The table lists the density of states near the Fermi level and formation energy of 10 crystals that contain arsenic, calculated with PBE in GPAW 26.7.0. Mean atomic mass comes from the formula alone, not from the calculations.

| crystal | DOS within 0.2 eV of the Fermi level (states/eV per atom) | formation energy (eV/atom) | mean atomic mass (u) |
|---|---|---|---|
| Hg3BiAs (Cmme) | 0.3 | 0.1385 | 177 |
| HfGaNi2As (I4mm) | 0.6 | -0.4590 | 88 |
| AlCo2Ag2As (P3m1) | 0.7 | 0.0715 | 73 |
| Li2Ag2Sn2Sb3As (Fmm2) | 0.2 | -0.1617 | 91 |
| TaWMoAs3 (P3m1) | 0.5 | -0.1964 | 114 |
| SrAg4As2 (R-3m) | 0.1 | -0.3174 | 96 |
| BaHfBiAs (R3m) | 0.3 | -0.7621 | 150 |
| InBAsP (P3m1) | 0.1 | 0.1358 | 58 |
| CaAl2InAs (P3m1) | 0.4 | -0.2570 | 57 |
| MnNiAs (half-Heusler) | 0.3 | -0.2185 | 63 |

Formation energy does not follow density of states near the Fermi level in any clear way across these crystals.